Calculations with PBEsol in VASP yield the density, band gap and maximum zone-centre phonon frequency without LO shift for 6 crystals that contain oxygen. These values make up the table. No calculation enters the mean atomic mass. It is derived from the formula of each crystal.

<table>
<tr><th>crystal</th><th>mean atomic mass (u)</th><th>density (g/cm³)</th><th>band gap (eV)</th><th>max. phonon at Γ, no LO shift (cm⁻¹)</th></tr>
<tr><td>HfSi3O8 (Fmm2)</td><td>32.6</td><td>2.6</td><td>4.923</td><td>1178.54</td></tr>
<tr><td>CaHfMoO6 (P312)</td><td>45.6</td><td>5.8</td><td>2.663</td><td>744.24</td></tr>
<tr><td>MgTiBi2O6 (R-3)</td><td>58.6</td><td>8.0</td><td>2.469</td><td>685.62</td></tr>
<tr><td>NaZr2BiO6 (P4/mmm)</td><td>51.0</td><td>6.2</td><td>1.848</td><td>770.82</td></tr>
<tr><td>Si2SnPbO8 (Cmmm)</td><td>42.5</td><td>6.8</td><td>0.904</td><td>793.67</td></tr>
<tr><td>La4O (Pm-3m)</td><td>114.3</td><td>7.2</td><td>0.000</td><td>283.77</td></tr>
</table>

The band gap is largest for HfSi3O8 (4.923 eV). It is smallest for La4O (0.000 eV). Where the band gap is larger, the density is usually lower. MgTiBi2O6 and Si2SnPbO8 form an exception. The band gap of MgTiBi2O6 (2.469 eV) is larger than that of Si2SnPbO8 (0.904 eV). Even so, the density of MgTiBi2O6 (8.0 g/cm³) is higher than that of Si2SnPbO8 (6.8 g/cm³).